This table covers 8 crystals that contain silicon. Their Fermi velocity, density and volume per atom come from TM calculations run in VASP. Unlike the other columns, the mean atomic mass follows directly from the formula.

```
crystal     structure  mean atomic mass (u)  mean Fermi velocity (×10⁵ m/s)  density (g/cm³)  volume per atom (Å³)
MnSi2          P4/mmm                    37                             5.1            4.762                12.915
FeSi2        fluorite                    37                             4.2            4.909                12.631
TiSi        NiAs type                    38                             5.1            4.307                14.642
MnCo2Si       Heusler                    50                             5.0            7.716                10.808
CoPtSi   half-Heusler                    94                             6.2           11.586                13.477
PtSiGe   half-Heusler                    99                             8.7            9.915                16.513
PtRhSi   half-Heusler                   109                             9.0           12.287                14.689
PdPtSi   half-Heusler                   110                             6.2           12.030                15.164
```

Crystals with a larger volume per atom mostly have a higher Fermi velocity as well. The tendency fails for FeSi2 and MnCo2Si. Although FeSi2 has the larger volume per atom, 12.631 Å³ against 10.808 Å³, its Fermi velocity of 4.2 ×10⁵ m/s is lower than the 5.0 ×10⁵ m/s of MnCo2Si. TiSi and PtRhSi match closely in volume per atom (14.642 Å³, 14.689 Å³) yet not in Fermi velocity (5.1 ×10⁵ m/s, 9.0 ×10⁵ m/s). PtRhSi has the highest Fermi velocity, 9.0 ×10⁵ m/s, while FeSi2 has the lowest, 4.2 ×10⁵ m/s.